Here we have 6 crystals with the Heusler structure that contain nickel. For each one, the degree of spin polarisation near the Fermi level, Fermi velocity and net spin moment per atom were calculated with r2SCAN in GPAW. One point on the geometry. The structures come from an earlier relaxation with PBEsol.

```json
[
  {"crystal": "MnNi2Sn", "degree of spin polarisation (%)": 24.15, "mean Fermi velocity (×10⁵ m/s)": 5.754, "net moment per atom (μB)": 1.10},
  {"crystal": "MnNi2Si", "degree of spin polarisation (%)": 25.84, "mean Fermi velocity (×10⁵ m/s)": 5.085, "net moment per atom (μB)": 1.05},
  {"crystal": "MnNi2Sb", "degree of spin polarisation (%)": 14.54, "mean Fermi velocity (×10⁵ m/s)": 5.016, "net moment per atom (μB)": 1.05},
  {"crystal": "MnInNi2", "degree of spin polarisation (%)": 48.84, "mean Fermi velocity (×10⁵ m/s)": 4.602, "net moment per atom (μB)": 1.18},
  {"crystal": "MnGaNi2", "degree of spin polarisation (%)": 49.39, "mean Fermi velocity (×10⁵ m/s)": 4.282, "net moment per atom (μB)": 1.17},
  {"crystal": "FeCoNi2", "degree of spin polarisation (%)": 70.55, "mean Fermi velocity (×10⁵ m/s)": 3.877, "net moment per atom (μB)": 1.58}
]
```

FeCoNi2 has the highest degree of spin polarisation near the Fermi level here, 70.55 %. MnNi2Sb has the lowest, 14.54 %. Put the degree of spin polarisation near the Fermi level next to the net spin moment per atom. Where the degree of spin polarisation near the Fermi level is higher, the net spin moment per atom is mostly larger as well. Not every pair follows this. For MnNi2Si, the degree of spin polarisation near the Fermi level is 25.84 %, above the 24.15 % of MnNi2Sn. But the net spin moment per atom of MnNi2Si is 1.05 μB, which is smaller than the 1.10 μB of MnNi2Sn.